Here are the band gap and density of 15 crystals that contain zinc, as obtained from rSCAN calculations with VASP.

```
crystal,structure,band gap (eV),density (g/cm³)
ZnCu,CsCl type,0.00,8.59
YZn2Cu,Heusler,0.00,6.95
ZnHgTeSe,R3m,0.00,6.76
ZnSnN2,P3m1,0.00,6.48
ZnSe,NiAs type,0.00,6.33
ZnTe,P6_422,0.94,6.18
ZnGeN2,P3m1,0.00,5.98
YZn,CsCl type,0.00,5.66
ZnTe,zinc blende,1.74,5.59
ZnSe,zinc blende,1.84,5.27
Zn2TeS,P-4m2,1.39,5.06
Zn2TeS,P3m1,0.69,5.04
ZnSiN2,P3m1,1.21,4.83
ZnS,zinc blende,2.70,4.14
LiZnP,half-Heusler,1.58,3.71
```

Replacing one element by the next one down its group decreases the band gap at each step: ZnS 2.70 eV, ZnSe (zinc blende) 1.84 eV, ZnTe (zinc blende) 1.74 eV. The band gap and the density tend to move in opposite directions in this table. An exception to this is ZnTe (zinc blende) compared with Zn2TeS (P3m1). Its band gap is larger (1.74 eV against 0.69 eV), and still its density (5.59 g/cm³) is higher than that of Zn2TeS (P3m1) (5.04 g/cm³). Split the table into the 3 crystals that contain sulfur and the others: the mean band gap is 1.59 eV for the first group and 0.61 eV for the second.